Computed values for crystals that contain platinum: elastic constant C12, maximum zone-centre phonon frequency without LO shift, elastic constant C44 and Young's modulus

Calculations with MACE-MPA-0 in MACE give the elastic constant C12, maximum zone-centre phonon frequency without LO shift, elastic constant C44 and Young's modulus for each of the 11 crystals that contain platinum in the table.

| crystal | structure | C12 (GPa) | max. phonon at Γ, no LO shift (cm⁻¹) | C44 (GPa) | Young's modulus (GPa) |
|---|---|---|---|---|---|
| CaPt3PbO8 | R3m | 112.6 | 527.5 | 18 | 80 |
| Al3NiPt4 | P3m1 | 136.2 | 369.9 | 61 | 144 |
| Pt6SiGe2 | P-62m | 211.5 | 296.2 | 43 | 93 |
| MnFeNi9Pt | P3m1 | 145.8 | 266.4 | 80 | 245 |
| MnNi3Pt3Ru | P4mm | 177.5 | 232.8 | 121 | 255 |
| MnFe2PtGe2 | P3m1 | 89.1 | 231.3 | 21 | 65 |
| Fe2Co2Pt | R3m | 145.5 | 229.3 | 52 | 182 |
| Co2PtRh | R-3m | 166.5 | 228.2 | 100 | 289 |
| NiPt3 | Cu3Au type | 204.6 | 193.1 | 95 | 205 |
| GaIn3Pt2 | P-4m2 | 63.6 | 165.4 | 23 | 61 |
| Hf2ZnPt | P4mm | 116.2 | 152.7 | 66 | 137 |

Crystals with a higher Young's modulus tend to have a higher elastic constant C12 as well, though not without exception. Compare MnFeNi9Pt with Pt6SiGe2: the Young's modulus is higher for MnFeNi9Pt (245 GPa) than for Pt6SiGe2 (93 GPa), while the elastic constant C12 of MnFeNi9Pt (145.8 GPa) is lower than that of Pt6SiGe2 (211.5 GPa). This is an exception to the tendency. The highest elastic constant C12 belongs to Pt6SiGe2, at 211.5 GPa. The lowest elastic constant C12 belongs to GaIn3Pt2, at 63.6 GPa.